**Films with (100) faces, calculated work function, density of states near the Fermi level and mean nearest-neighbour distance**

Logged here are 16 films with (100) faces with their work function, density of states near the Fermi level and mean nearest-neighbour distance, computed at the r2SCAN level using VASP 6.6.1.

\begin{tabular}{lrrrrr}
\hline
crystal & crystal structure & film & work function (eV) & DOS within 0.2 eV of the Fermi level (states/eV per atom) & mean nearest-neighbour distance (Å) \\
\hline
BaPtSi3(100) & I4mm & 6.6 Å & 3.625 & 0.49 & 2.62 \\
TiW(100) & Cmmm & 6.3 Å & 3.793 & 1.60 & 2.64 \\
HfVSi(100) & P4/nmm & 3.6 Å & 3.954 & 1.10 & 2.52 \\
WMo2(100) & Fmmm & 6.3 Å & 3.954 & 1.08 & 2.57 \\
Ti3Al2Ga(100) & C2/m & 4.2 Å & 3.980 & 1.58 & 2.76 \\
Cr2In(100) & I4/mmm & 9.0 Å & 4.052 & 0.64 & 2.36 \\
LaOs2Si2(100) & I4/mmm & 4.2 Å & 4.084 & 1.02 & 2.53 \\
HfTiSi3Ge(100) & C2 & 4.3 Å & 4.126 & 0.46 & 2.48 \\
YRu2Si2(100) & I4/mmm & 4.1 Å & 4.349 & 0.92 & 2.45 \\
Al4CuRu(100) & I422 & 8.9 Å & 4.396 & 0.50 & 2.51 \\
NiCu5(100) & C2/m & 3.8 Å & 4.511 & 0.46 & 2.43 \\
AlNi(100) & C2/m & 16.0 Å & 4.524 & 0.55 & 2.43 \\
CoPtSiGe(100) & Pmn2\_1 & 8.7 Å & 4.830 & 0.52 & 2.31 \\
PtIrSiGe(100) & Pmn2\_1 & 7.2 Å & 4.910 & 0.47 & 2.37 \\
Cu2GeSe3(100) & Imm2 & 7.9 Å & 5.115 & 0.11 & 2.35 \\
RuO2(100) & rutile & 6.7 Å & 5.785 & 0.61 & 1.91 \\
\hline
\end{tabular}

Mean nearest-neighbour distance runs from 1.91 Å for RuO2(100) up to 2.76 Å for Ti3Al2Ga(100). Work function and mean nearest-neighbour distance broadly run against each other here: a larger work function usually comes with a smaller mean nearest-neighbour distance. It does not hold for Al4CuRu(100) against Cr2In(100): work function 4.396 eV against 4.052 eV, but mean nearest-neighbour distance 2.51 Å against 2.36 Å, so the mean nearest-neighbour distance of Al4CuRu(100) is larger. The same happens with Ti3Al2Ga(100) and BaPtSi3(100). With 3.980 eV for Ti3Al2Ga(100) against 3.625 eV for BaPtSi3(100), Ti3Al2Ga(100) has the larger work function, and still its mean nearest-neighbour distance (2.76 Å) is larger than that of BaPtSi3(100) (2.62 Å).